Using VASP at the rev-vdW-DF2 level, we computed the density of states near the Fermi level, outward shift of the neighbours and defect formation energy of 13 tungsten vacancies. The table collects these results.

| crystal | crystal structure | defect | DOS within 0.4 eV of the Fermi level (states/eV per atom) | mean outward shift of neighbours (Å) | defect formation energy (eV) |
|---|---|---|---|---|---|
| NbWS4 | Pmma | W vacancy, cell of 23 atoms | 0.383 | 0.122 | 4.714 |
| NbW2SnS8 | P-6m2 | W vacancy, cell of 35 atoms | 0.299 | 0.069 | 5.053 |
| WC | R3m | W vacancy (site 1 of 2), cell of 27 atoms | 0.450 | 0.055 | 3.933 |
| TaWS4 | P-6m2 | W vacancy, cell of 23 atoms | 0.646 | 0.043 | 6.076 |
| NbW3Se8 | Pmm2 | W vacancy (site 3 of 3), cell of 23 atoms | 0.295 | 0.038 | 3.442 |
| NbWTeSe3 | P3m1 | W vacancy, cell of 23 atoms | 0.627 | 0.011 | 2.899 |
| NbWTe3S | P3m1 | W vacancy, cell of 23 atoms | 0.819 | 0.008 | 2.983 |
| NbWTeS3 | P3m1 | W vacancy, +0.8% biaxial strain in the (0001) plane, cell of 23 atoms | 0.587 | −0.011 | 3.051 |
| NbW2MoSe8 | Pmm2 | W vacancy (site 2 of 2), cell of 23 atoms | 0.634 | −0.024 | 4.633 |
| NbW3Se6S2 | P3m1 | W vacancy (site 1 of 3), cell of 35 atoms | 0.452 | −0.025 | 4.761 |
| TaWTe4 | P-6m2 | W vacancy, cell of 23 atoms | 0.692 | −0.064 | 2.238 |
| NbWTe4 | P-6m2 | W vacancy, cell of 23 atoms | 0.730 | −0.071 | 2.227 |
| NbWTe2Se2 | P-6m2 | W vacancy, cell of 23 atoms | 0.639 | −0.083 | 2.138 |

Crystals with a larger outward shift of the neighbours mostly have a higher defect formation energy as well, although this is a tendency rather than a strict rule. The W vacancy in NbW3Se8 and the W vacancy in NbW3Se6S2 go against this. The outward shift of the neighbours is larger for the W vacancy in NbW3Se8 (0.038 Å) than for the W vacancy in NbW3Se6S2 (−0.025 Å), whereas the defect formation energy of the W vacancy in NbW3Se8, 3.442 eV, is lower than that of the W vacancy in NbW3Se6S2, 4.761 eV. The W vacancy in NbWS4 and the W vacancy in TaWS4 likewise do not follow the pattern, because the W vacancy in NbWS4 combines the larger outward shift of the neighbours (0.122 Å versus 0.043 Å) with a defect formation energy that is lower (4.714 eV versus 6.076 eV).

Each defect is neutral, and its energy is taken with the pure elements as the source and sink of atoms.